# Results for point defects in crystals that contain phosphorus: distance to the site's neighbours and change in volume per atom

This memo covers 11 point defects in crystals that contain phosphorus. For each, distance to the site's neighbours and change in volume per atom were calculated with GFN1-xTB, using tblite.

| crystal | crystal structure | defect | mean distance to neighbours (Å) | change in volume (%) |
|---|---|---|---|---|
| Al4AsP3 | I-42m | C-doped, −0.5% biaxial strain in the (001) plane, cell of 32 atoms | 2.112 | −1.6 |
| Al4Ga4As5P3 | Pm | Cd-doped, cell of 32 atoms | 2.641 | 1.5 |
| AlIn2P3 | P3m1 | Te-doped, cell of 24 atoms | 2.837 | 2.2 |
| Ga5InAs3P3 | Cm | 16.7% S | 2.528 | 0.6 |
| Al3Ga3As4P2 | P3m1 | Mg-doped, cell of 36 atoms | 2.522 | 0.6 |
| InP | zinc blende | 6.25% Sn | 2.523 | −0.3 |
| In5As3P2 | R3m | Se-doped, cell of 30 atoms | 2.695 | 1.5 |
| Al5In3P8 | Cm | Ge-doped, cell of 32 atoms | 2.459 | −0.1 |
| AlGa5As4P2 | Pmm2 | Si-doped, cell of 24 atoms | 2.319 | 0.2 |
| Ga5In2P7 | R3m | 20% Zn | 2.502 | 1.6 |
| AlGaInP3 | P3m1 | Pb-doped, cell of 24 atoms | 2.665 | 1.8 |

The trend is positive. Crystals whose distance to the site's neighbours is larger usually show a larger change in volume per atom. The trend fails for Ga5InAs3P3 with 16.7% S and Ga5In2P7 with 20% Zn. Of the two, Ga5InAs3P3 with 16.7% S has the larger distance to the site's neighbours, at 2.528 Å against 2.502 Å. Yet its change in volume per atom of 0.6 % is smaller than the 1.6 % of Ga5In2P7 with 20% Zn.